This table reports calculated densities of states near the Fermi level for 12 crystals of space group I4/mmm. The calculations were made with rSCAN in GPAW. I took the structures from an earlier relaxation with r2SCAN. The column of mean atomic masses is derived from the formulas alone.

```
crystal	mean atomic mass (u)	DOS within 0.2 eV of the Fermi level (states/eV per atom)
TiAl4Cu	37	0.82
MoSi2	51	0.07
SiGe2	58	0.39
CaGe2	62	0.45
TaAl3	65	0.15
LuNi2Si2	70	0.57
Ta2S5	75	0.41
TaSi2	79	0.26
WSi2	80	0.07
BaRh2As2	99	0.67
BaIr2B2	109	0.24
PtGe2	113	0.48
```

I find no clear connection between the mean atomic mass and the density of states near the Fermi level of these crystals.